**Poisson's ratio, volume per atom and shear modulus of crystals of space group R3m**

This table contains calculated values of Poisson's ratio, volume per atom and shear modulus for 11 crystals of space group R3m. The calculations used PET-OMAD-S and were carried out in UPET.

| crystal | Poisson's ratio | volume per atom (Å³) | shear modulus (GPa) |
|---|---|---|---|
| HfTi4CN4 | 0.231 | 9.85 | 164.88 |
| Si7SnC8 | 0.195 | 11.00 | 152.61 |
| Y2ScInN4 | 0.258 | 13.04 | 99.99 |
| Zr2Hf2N3 | 0.289 | 13.23 | 96.22 |
| AlB3As2P2 | 0.225 | 14.62 | 79.10 |
| In5As2PN2 | 0.341 | 22.14 | 25.59 |
| Ga3In2As2P3 | 0.282 | 23.26 | 33.60 |
| Ge7Sn3 | 0.278 | 26.27 | 27.65 |
| MgPbTeSe | 0.280 | 26.87 | 25.01 |
| BaSiGe | 0.233 | 27.50 | 29.70 |
| ZnInSbTe | 0.282 | 31.50 | 22.13 |

The largest value of shear modulus is found for HfTi4CN4, the smallest for ZnInSbTe. The two values are 164.88 GPa and 22.13 GPa. Volume per atom and shear modulus tend to move in opposite directions in this table. BaSiGe and In5As2PN2 deviate from this tendency. BaSiGe has the larger volume per atom of the two (27.50 Å³ against 22.14 Å³), yet its shear modulus is higher than that of In5As2PN2 (29.70 GPa against 25.59 GPa).